**Computed density of states near the Fermi level, work function and energy above the bulk of sheets that contain selenium**

For each of 7 sheets that contain selenium, the density of states near the Fermi level, work function and energy above the bulk were calculated with rVV10 in VASP and entered in the table below.

| crystal | form | DOS within 0.2 eV of the Fermi level (states/eV per atom) | work function (eV) | energy above the bulk (J/m²) |
|---|---|---|---|---|
| Al2Ge2Se5 | 2 layers | 0.028 | 5.32 | 0.35 |
| ZrSn3Se8 | single layer | 0.142 | 5.97 | 0.38 |
| MnPSe3 | 2 layers | 0.276 | 5.04 | 0.35 |
| TaNbPdSe6 | 2 layers | 0.160 | 5.30 | 0.45 |
| VCr2Te4Se2 | 2 layers | 0.541 | 5.18 | 0.55 |
| VCrP2Se8 | single layer | 0.400 | 5.15 | 0.36 |
| TiSnSe4 | 2 layers | 0.256 | 5.89 | 0.41 |

The work function and the density of states near the Fermi level broadly run against each other: crystals whose work function is larger mostly have a lower density of states near the Fermi level. An exception is VCr2Te4Se2: its work function is larger than that of MnPSe3 (5.18 eV against 5.04 eV), yet its density of states near the Fermi level is higher (0.541 states/eV per atom against 0.276 states/eV per atom). VCr2Te4Se2 shows the highest density of states near the Fermi level in the table (0.541 states/eV per atom), Al2Ge2Se5 the lowest (0.028 states/eV per atom).